## Crystals that contain nitrogen: calculated density and elastic constant C12

Calculations with the unnamed code at the HSE06 level supply the density and elastic constant C12 of the 8 crystals that contain nitrogen assembled in the table.

| crystal | structure | density (g/cm³) | C12 (GPa) |
|---|---|---|---|
| TiMo3N4 | P-3m1 | 8.4 | 239.7 |
| VMo3N4 | P-3m1 | 8.7 | 222.2 |
| ZrCuN2 | P3m1 | 6.3 | 212.4 |
| Cr2N | P-31m | 7.1 | 166.9 |
| Ti3N | P6_322 | 4.8 | 143.7 |
| Ti3C2N | I4/mmm | 5.2 | 139.7 |
| Zr2N2O | I4/mmm | 4.3 | 134.6 |
| Y3CuN | Pm-3m | 5.3 | 93.8 |

On the whole, the density and the elastic constant C12 rise together: where the density is higher, the elastic constant C12 is usually higher too. One departure from the trend concerns Y3CuN and Ti3N. Although the density of Y3CuN is higher, at 5.3 g/cm³ compared with 4.8 g/cm³, its elastic constant C12 is lower, 93.8 GPa against 143.7 GPa. The elastic constant C12 spans the range from 93.8 GPa for Y3CuN to 239.7 GPa for TiMo3N4.